The table gives calculated values of the distance to the site's neighbours, change in volume per atom and density of states near the Fermi level for 9 point defects in crystals that contain silicon. The calculations were done in the unnamed code with PBE.

```
crystal,crystal structure,defect,mean distance to neighbours (Å),change in volume (%),DOS within 0.4 eV of the Fermi level (states/eV per atom)
SnGeSiC,Pm,8.33% B,2.144,0.537,0.085
Si3Ge2SnC2,P3m1,"B-doped, cell of 32 atoms",1.991,0.303,0.102
SiGe4Sn3,P3m1,"Mn-doped, cell of 32 atoms",2.587,0.483,0.158
ZrSi2,Cmcm,25% Ge,2.750,2.536,0.265
NbSiC2,Cm,"25% Sb, +1.2% biaxial strain in the (11-20) plane",2.123,2.933,0.323
NiSi,Pnma,12.5% Au,2.620,5.065,0.330
TiTaSi4,C2/m,"Ni-doped, cell of 36 atoms",2.585,-1.082,0.335
Ni3PdSi2Ge2,Pm,25% Bi,2.804,6.441,0.371
BaSc4Si3,P4/mmm,25% Mn,2.953,-5.088,0.770
```

No clear tendency links the distance to the site's neighbours to the change in volume per atom in these results.